## Calculated maximum shift of a host atom and defect formation energy of point defects in crystals that contain oxygen

For 13 point defects in crystals that contain oxygen, the maximum shift of a host atom and defect formation energy were determined by calculation. The method was MACE-MPA-0 and the code was MACE.

```
crystal	crystal structure	defect	max. shift of a host atom (Å)	defect formation energy (eV)
AlGaO3	Cm	Al-on-Ga antisite (4-fold site), cell of 30 atoms	0.1	-2.9
BaSnO3	cubic perovskite	Ba vacancy, cell of 39 atoms	0.1	7.8
La4MgS6O	P6_3mc	S vacancy (3-fold site), cell of 23 atoms	0.2	3.7
SnSiO4	Cmmm	O vacancy (next to 1 Si and 2 Sn), +1.5% biaxial strain in the (001) plane, cell of 23 atoms	0.2	4.3
SiGe3N4O2	P1	H interstitial, cell of 31 atoms	0.2	0.2
In2O3	R-3c	O vacancy, cell of 29 atoms	0.2	4.2
In2CdO4	spinel	In vacancy, cell of 27 atoms	0.2	8.1
Mg2ZnHgO4	Amm2	Zn-on-Hg antisite, cell of 32 atoms	0.2	-2.6
LiYO2	P2_1/c	Li-on-Y antisite, cell of 32 atoms	0.4	7.1
Ba3Ti2TaO9	P4/mmm	Ti interstitial, cell of 31 atoms	0.4	5.0
Ca2GeO4	P2_1/c	O vacancy (site 4 of 4), cell of 27 atoms	0.4	3.8
CdO	zinc blende	H interstitial, cell of 33 atoms	0.6	-0.5
MgZn2O3	Cm	O vacancy (site 2 of 6), cell of 23 atoms	0.8	4.6
```

The maximum shift of a host atom and the defect formation energy do not appear to be related in any systematic way here. Of the crystals considered, the In vacancy in In2CdO4 has the highest defect formation energy, at 8.1 eV, whereas the Al-on-Ga antisite in AlGaO3 has the lowest, at -2.9 eV. The defects are neutral throughout, and the reported energies assume exchange of atoms with the pure elements.